Maximum zone-centre phonon frequency without LO shift, elastic constant C13, Poisson's ratio and transverse speed of sound of crystals of three elements

Below are maximum zone-centre phonon frequency without LO shift, elastic constant C13, Poisson's ratio and transverse speed of sound for 15 crystals of three elements. These are calculated values, obtained with MACE-MPA-0 in MACE.

| crystal | structure | max. phonon at Γ, no LO shift (cm⁻¹) | C13 (GPa) | Poisson's ratio | transverse speed of sound (km/s) |
|---|---|---|---|---|---|
| CoNiRu | I4mm | 217 | 170 | 0.27 | 3.46 |
| NiCu2Hg | P4/mmm | 197 | 104 | 0.33 | 2.01 |
| Cr2AlB | P6_3/mmc | 615 | 131 | 0.25 | 4.68 |
| TaPt4Ge | P-6m2 | 160 | 147 | 0.46 | 1.04 |
| Hf3CN2 | P-3m1 | 510 | 167 | 0.25 | 3.49 |
| Al5SbP4 | I-4 | 405 | 70 | 0.29 | 3.84 |
| AlInNi2 | P4/mmm | 260 | 135 | 0.35 | 2.47 |
| Au2PtIr | P-6m2 | 131 | 125 | 0.40 | 1.45 |
| Hf2Ti2N3 | R3m | 548 | 130 | 0.30 | 3.28 |
| MnFeSi4 | I422 | 340 | 82 | 0.29 | 3.74 |
| KVO2 | P4/mmm | 655 | 50 | 0.24 | 4.28 |
| InPbS2 | P4/mmm | 145 | 28 | 0.33 | 1.80 |
| SnPb6Se7 | I4/mmm | 156 | 17 | 0.29 | 1.68 |
| NiCuIr | P3m1 | 239 | 119 | 0.31 | 2.65 |
| TaAlRu2 | P4/mmm | 352 | 169 | 0.29 | 3.39 |

For these crystals, the elastic constant C13 and the maximum zone-centre phonon frequency without LO shift appear unrelated. With 170 GPa and 167 GPa, the elastic constants C13 of CoNiRu and Hf3CN2 nearly match. Their maximum zone-centre phonon frequencies without LO shift, 217 cm⁻¹ and 510 cm⁻¹, do not.